**Lattice parameter b and lattice parameter a for a set of crystals of space group Pmma that contain cobalt**

The table lists 6 crystals of space group Pmma that contain cobalt with their lattice parameter b and lattice parameter a. We calculate all values with EAM in LAMMPS.

```
crystal      b (Å)   a (Å)
Fe3Co       2.8458  4.0294
CoPt        2.6782  4.1900
FeCoNi2     3.5442  5.0170
Fe2CoNi     3.5949  5.0295
Fe2CoNi4Pd  3.6004  5.0986
Fe4Co2NiPd  3.6211  5.1427
```

As a rule, a larger lattice parameter a comes with a larger lattice parameter b. The rule is a tendency, not a law. Fe3Co has a lattice parameter a of 4.0294 Å and a lattice parameter b of 2.8458 Å. CoPt has a larger lattice parameter a, 4.1900 Å. Its lattice parameter b, 2.6782 Å, is nonetheless smaller. This pair goes against the trend.